I used SevenNet with SevenNet-l3i5 to calculate the defect formation energy and maximum shift of a host atom of the 16 point defects in crystals that contain gallium in this table.

```
crystal	crystal structure	defect	defect formation energy (eV)	max. shift of a host atom (Å)
Al3GaO6	Cm	Al vacancy (site 2 of 3), cell of 29 atoms	11.9	0.38
ScAl2GaO6	R3	Sc vacancy, cell of 39 atoms	11.9	0.20
TiGa2O5	C2/c	Ga vacancy, cell of 31 atoms	8.0	0.42
Al2Ga2GeO8	C2/m	O vacancy (next to 2 Al and 1 Ge), cell of 38 atoms	5.1	0.22
AlGa4As2P3	Imm2	P vacancy (next to 2 Al and 2 Ga), cell of 29 atoms	3.3	0.42
MgGa2O4	Imma	Ga-on-Mg antisite, cell of 28 atoms	3.1	0.05
Al2GaSbAs2	P3m1	As vacancy (next to 1 Al and 3 Ga), cell of 23 atoms	2.6	1.46
AlGa4As5	Cm	As interstitial, cell of 31 atoms	2.4	1.22
AlGaAsP	Pmm2	As-on-Al antisite (site 3 of 3), cell of 24 atoms	1.8	0.10
Al2GaIn3N6	P3m1	Ga-on-Al antisite (site 1 of 2), cell of 36 atoms	1.6	0.07
AlGaMo6	Pm-3	Mo-on-Al antisite, cell of 32 atoms	1.2	0.02
Zr2Ga	I4/mcm	Zr-on-Ga antisite, cell of 24 atoms	1.0	0.07
Ga3SbAs2	Cm	Sb-on-As antisite (site 1 of 4), cell of 36 atoms	0.5	0.13
GaBi	zinc blende	Bi-on-Ga antisite, cell of 32 atoms	0.4	0.32
GaBP2	R3m	B vacancy, cell of 27 atoms	-0.8	1.73
Al2Ga2PN3	Pmm2	Al-on-Ga antisite (next to 4 N), cell of 32 atoms	-1.9	0.06
```

I get the largest maximum shift of a host atom for the B vacancy in GaBP2, at 1.73 Å, and the smallest maximum shift of a host atom for the Mo-on-Al antisite in AlGaMo6, at 0.02 Å. There is no clear tendency linking defect formation energy and maximum shift of a host atom among these entries.

For these energies the defects are neutral, and atoms are added or removed by exchange with the pure elements.